The table holds distance to the site's neighbours and maximum gap near the Fermi level for 7 point defects in crystals that contain sodium. The values come from PBEsol calculations run in the unnamed plane-wave code.

| crystal | crystal structure | defect | mean distance to neighbours (Å) | max. gap near the Fermi level (eV) |
|---|---|---|---|---|
| Na3InP2O8 | C2/m | Ge-doped, cell of 56 atoms | 1.753 | 3.2 |
| Na3VO4 | I-42m | Mo-doped, +2.4% biaxial strain in the (001) plane, cell of 32 atoms | 1.820 | 3.3 |
| NaTi2BiO6 | R3 | In-doped, cell of 40 atoms | 2.091 | 2.4 |
| Na2Be2O3 | P2_1/c | Ag-doped, cell of 28 atoms | 2.324 | 3.1 |
| NaCrS2 | R-3m | P-doped, cell of 28 atoms | 2.325 | 0.5 |
| KNaTa2O6 | P4/mmm | Cl-doped, cell of 40 atoms | 2.394 | 2.3 |
| NaHO | P2_1/m | 25% Ba | 2.818 | 1.9 |

Maximum gap near the Fermi level ranges from 0.5 eV for P-doped NaCrS2 to 3.3 eV for Mo-doped Na3VO4. The tendency is clear but not strict: a larger maximum gap near the Fermi level usually means a smaller distance to the site's neighbours. Mo-doped Na3VO4 goes against this: its maximum gap near the Fermi level is larger than that of Ge-doped Na3InP2O8 (3.3 eV against 3.2 eV), yet its distance to the site's neighbours is larger (1.820 Å against 1.753 Å).